Below are 10 point defects in crystals that contain sulfur with their distance to the site's neighbours and change in volume per atom, all computed at the PBEsol level using VASP.

```
crystal      crystal structure                      defect  mean distance to neighbours (Å)  change in volume (%)
Sn2TeS                    R-3m  Bi-doped, cell of 28 atoms                             3.02                 0.364
NaAlTeS                   Pmm2  Bi-doped, cell of 32 atoms                             2.68                 0.336
Co3S4                    Fd-3m  Mg-doped, cell of 28 atoms                             2.44                 3.297
ZnS                   wurtzite                    5.56% Au                             2.43                 0.626
Mg2Zn4Te3S3               P3m1   P-doped, cell of 36 atoms                             2.40                 0.084
Na3AuS2                   R-3c                    12.5% As                             2.36                 1.900
Zn6SeS5                   P3m1   P-doped, cell of 48 atoms                             2.29                 0.300
ZnCo2S4                 spinel  Al-doped, cell of 28 atoms                             2.28                 0.014
SiSeS                       P1                     8.33% P                             2.25                −1.140
Hf2SN2                   P-3m1   V-doped, cell of 30 atoms                             1.91                −1.158
```

The largest change in volume per atom in the table belongs to Mg-doped Co3S4 (3.297 %), the smallest to V-doped Hf2SN2 (−1.158 %). On the whole, entries whose change in volume per atom is larger also show a larger distance to the site's neighbours. Despite a change in volume per atom of 1.900 %, larger than the 0.336 % of Bi-doped NaAlTeS, Na3AuS2 with 12.5% As has a distance to the site's neighbours of 2.36 Å, which is smaller than the 2.68 Å of Bi-doped NaAlTeS.